Here we collect 10 crystals of space group P4/mmm that contain tungsten and their longitudinal speed of sound, Poisson's ratio, bulk modulus and minimum optical phonon frequency. Every value was calculated with PBEsol, using VASP.

| crystal | longitudinal speed of sound (km/s) | Poisson's ratio | bulk modulus (GPa) | min. optical phonon at Γ (cm⁻¹) |
|---|---|---|---|---|
| TiAl6W | 6.961 | 0.20 | 132.2 | 132.47 |
| WTeO6 | 7.998 | 0.25 | 219.5 | −119.10 |
| W3MoO12 | 8.054 | 0.28 | 240.9 | −391.28 |
| Pt2WMo | 5.337 | 0.28 | 313.5 | 94.57 |
| TiRu6W | 6.299 | 0.29 | 303.2 | 115.36 |
| WMo3 | 6.120 | 0.30 | 294.7 | 134.75 |
| TiIr2W | 5.173 | 0.32 | 297.9 | 92.43 |
| NiW | 5.322 | 0.32 | 284.8 | 174.53 |
| Co2AgW | 4.963 | 0.39 | 251.2 | 57.49 |
| Nb3W | 4.864 | 0.41 | 213.5 | 110.61 |

There is a rough trend that the Poisson's ratio is lower where the longitudinal speed of sound is higher. W3MoO12 and TiAl6W go the other way. Although the longitudinal speed of sound of W3MoO12 (8.054 km/s) is higher than that of TiAl6W (6.961 km/s), the Poisson's ratio of W3MoO12 (0.28) is higher than that of TiAl6W (0.20). In terms of Poisson's ratio, TiAl6W sits at the low end with 0.20 and Nb3W at the high end with 0.41.

If you see a negative frequency in the phonon table, that is an imaginary mode, and it means the structure is not stable in the form given here.